For 9 crystals that contain rhenium, the mean nearest-neighbour distance and density were computed with PBE in VASP 6.6.1, and the results appear in the table. The mean atomic mass in the table was not a result of the calculations. It followed directly from the chemical formula.

| crystal | mean atomic mass (u) | mean nearest-neighbour distance (Å) | density (g/cm³) |
|---|---|---|---|
| ReMo (Cmmm) | 141.08 | 2.713 | 15.222 |
| ZnAgRe2 (P4/mmm) | 136.42 | 2.632 | 14.779 |
| AlAgRe2 (P4/mmm) | 126.82 | 2.660 | 13.867 |
| LuRe2SiC (Cmcm) | 117.50 | 2.197 | 12.654 |
| Ba2HfReO6 (P4/mmm) | 73.54 | 2.227 | 8.662 |
| Li2IrReO6 (R-3) | 48.83 | 1.933 | 7.957 |
| ReMoO6 (P2_1/m) | 47.27 | 1.846 | 5.670 |
| Al6Re (Cmcm) | 49.73 | 2.587 | 5.041 |
| Cs2ReCl6 (Fm-3m) | 73.86 | 2.687 | 3.704 |

At one end of the range was ReMo, with a mean nearest-neighbour distance of 2.713 Å. At the other was ReMoO6, with 1.846 Å. Where the mean atomic mass was higher, the mean nearest-neighbour distance was usually larger too. Not every pair followed this tendency. ZnAgRe2 had the higher mean atomic mass (136.42 u against 73.86 u for Cs2ReCl6), yet its mean nearest-neighbour distance was smaller: 2.632 Å against 2.687 Å. LuRe2SiC and Al6Re likewise went against the trend. With 117.50 u, LuRe2SiC had a higher mean atomic mass than Al6Re with 49.73 u, while the mean nearest-neighbour distance of LuRe2SiC, 2.197 Å, was smaller than that of Al6Re, 2.587 Å. Although the mean atomic mass of Li2IrReO6 (48.83 u) was close to that of Al6Re (49.73 u), their mean nearest-neighbour distances differed markedly, at 1.933 Å and 2.587 Å.